# Effective hole mass, density and band gap of crystals that contain oxygen

Here are 7 crystals that contain oxygen with their effective hole mass, density and band gap. The values come from PBEsol calculations run in VASP 6.6.1.

| crystal | structure | hole mass (mₑ) | density (g/cm³) | band gap (eV) |
|---|---|---|---|---|
| Sr3Nb2O8 | R-3m | 2.16 | 4.77 | 4.2 |
| LuNbO4 | C2/c | 1.74 | 7.83 | 3.5 |
| Si2CSO | Cc | 1.63 | 2.46 | 2.7 |
| Hf3SnO8 | I-42m | 1.45 | 9.84 | 3.6 |
| KAuO2 | P2_1/c | 1.37 | 6.97 | 0.9 |
| LaTaO4 | Cmmm | 1.30 | 7.28 | 2.3 |
| Zn2GaAgO4 | P2/m | 0.59 | 6.86 | 0.7 |

The effective hole mass runs from 0.59 mₑ for Zn2GaAgO4 up to 2.16 mₑ for Sr3Nb2O8. Crystals with a larger effective hole mass mostly have a larger band gap as well, though not in every case. Compare LuNbO4 and Hf3SnO8: LuNbO4 has an effective hole mass of 1.74 mₑ and Hf3SnO8 one of 1.45 mₑ, so LuNbO4 has the larger effective hole mass. Its band gap is smaller, though: 3.5 eV for LuNbO4, 3.6 eV for Hf3SnO8.

As usual with PBEsol, the calculated band gaps tend to come out smaller than measured values.